**Computed densities of states near the Fermi level for crystals of space group P-3m1 that contain sulfur**

Using LDA in VASP, densities of states near the Fermi level were calculated for 12 crystals of space group P-3m1 that contain sulfur, and the table gives the results. All structures come from an earlier relaxation with PBE+D3(BJ), a different method. Only the formula is needed for the mean atomic mass, so this column is not a calculated result.

```
crystal,mean atomic mass (u),DOS within 0.2 eV of the Fermi level (states/eV per atom)
ReSeS,99.08,0.562
Ga2SeS2,56.51,0.458
Ti3Te2S4,58.56,0.435
In2SeS2,74.55,0.396
LiTi3S6,34.29,0.369
Ti2TaSe2S4,62.54,0.359
Hf2TaSe2S4,91.57,0.297
VSn2S6,53.41,0.296
B2TeS2,42.67,0.290
NbSn2S6,58.08,0.265
TaSn2Se2S4,78.28,0.257
TaSn2S6,67.86,0.234
```

Here, knowing the density of states near the Fermi level of a crystal says little about its mean atomic mass. With 0.562 states/eV per atom, ReSeS has the highest density of states near the Fermi level in the table, while TaSn2S6 has the lowest, 0.234 states/eV per atom.